Crystals that contain nickel and their volume per atom and formation energy

The volume per atom and formation energy of 16 crystals that contain nickel follow. They were calculated with VASP, using PBE. The mean atomic mass is taken directly from the formula.

| crystal | structure | volume per atom (Å³) | mean atomic mass (u) | formation energy (eV/atom) |
|---|---|---|---|---|
| Ni3Pd2 | R-3m | 12.90 | 77.8 | 0.07 |
| Al2InNi | P2/m | 16.96 | 56.9 | 0.00 |
| Sm2Mn13Ni4C2 | C2/m | 12.69 | 60.7 | −0.06 |
| Co3Ni3WMo | P3m1 | 11.71 | 79.1 | −0.07 |
| Li2NiAg4Pt | R-3m | 15.56 | 87.4 | −0.10 |
| Li4Er4Co7Ni3 | R-3m | 14.28 | 71.4 | −0.12 |
| CoNi2Sn6 | I4/mmm | 20.49 | 98.7 | −0.14 |
| TaNb2Ni3 | Pmma | 14.37 | 90.5 | −0.16 |
| Ga2Ni6B | P-62m | 11.00 | 55.8 | −0.31 |
| LiNi6Ge4 | R-3m | 12.61 | 59.1 | −0.32 |
| La4Ni6Rh6Si | Im-3m | 16.63 | 91.4 | −0.44 |
| Fe2Ni2SiP | Pmc2_1 | 11.10 | 48.0 | −0.46 |
| VCo2NiSi2 | Pmc2_1 | 11.81 | 47.3 | −0.46 |
| CrNiP | Pnma | 11.66 | 47.2 | −0.52 |
| Dy3NiPd2 | P2_1/m | 21.57 | 126.5 | −0.75 |
| La2Ni4GeP3 | P4mm | 15.95 | 67.8 | −0.93 |

The formation energy ranges from −0.93 eV/atom for La2Ni4GeP3 to 0.07 eV/atom for Ni3Pd2. Sorting by formation energy gives no clear order in the mean atomic mass. Split the table. The 3 crystals that contain phosphorus average −0.64 eV/atom in formation energy. The others average −0.22 eV/atom.